The table below lists the maximum gap near the Fermi level, distance to the site's neighbours and change in volume per atom of 9 point defects in crystals that contain hafnium. All values were calculated with r2SCAN+D3(BJ) in the unnamed plane-wave code.

| crystal | crystal structure | defect | max. gap near the Fermi level (eV) | mean distance to neighbours (Å) | change in volume (%) |
|---|---|---|---|---|---|
| HfO2 | Pca2_1 | 25% Y | 4.6 | 2.29 | 5.34 |
| HfS2 | CdI2 type | Bi-doped, cell of 27 atoms | 0.2 | 3.03 | 2.71 |
| ZrHf2Se4S2 | Cm | Br-doped, cell of 27 atoms | 1.0 | 2.82 | 0.54 |
| ZrHfTiS6 | P3m1 | Se-doped, cell of 36 atoms | 0.7 | 2.58 | 0.51 |
| HfSn3SeS7 | R3m | Sb-doped, cell of 48 atoms | 0.5 | 2.62 | 0.11 |
| HfSnSe2S2 | P3m1 | As-doped, cell of 24 atoms | 0.7 | 2.71 | -0.11 |
| HfSe2 | CdI2 type | 11.1% In | 0.8 | 2.75 | -0.21 |
| HfSiC2 | P3m1 | N-doped, cell of 36 atoms | 1.3 | 2.07 | -0.36 |
| HfS3 | P2_1/m | Nb-doped, cell of 48 atoms | 1.1 | 2.57 | -0.66 |

When the crystals are compared in pairs, the one with the larger maximum gap near the Fermi level usually has the smaller distance to the site's neighbours. Not all crystals follow the trend, as Br-doped ZrHf2Se4S2 and Sb-doped HfSn3SeS7 show. The maximum gap near the Fermi level is larger for Br-doped ZrHf2Se4S2 (1.0 eV versus 0.5 eV), but the distance to the site's neighbours of Br-doped ZrHf2Se4S2, 2.82 Å, is larger than that of Sb-doped HfSn3SeS7, 2.62 Å. For the 6 crystals that contain sulfur, the distance to the site's neighbours averages 2.72 Å. The remaining crystals average 2.37 Å. Of all crystals in the table, Bi-doped HfS2 has the largest distance to the site's neighbours, 3.03 Å, while N-doped HfSiC2 has the smallest distance to the site's neighbours, 2.07 Å.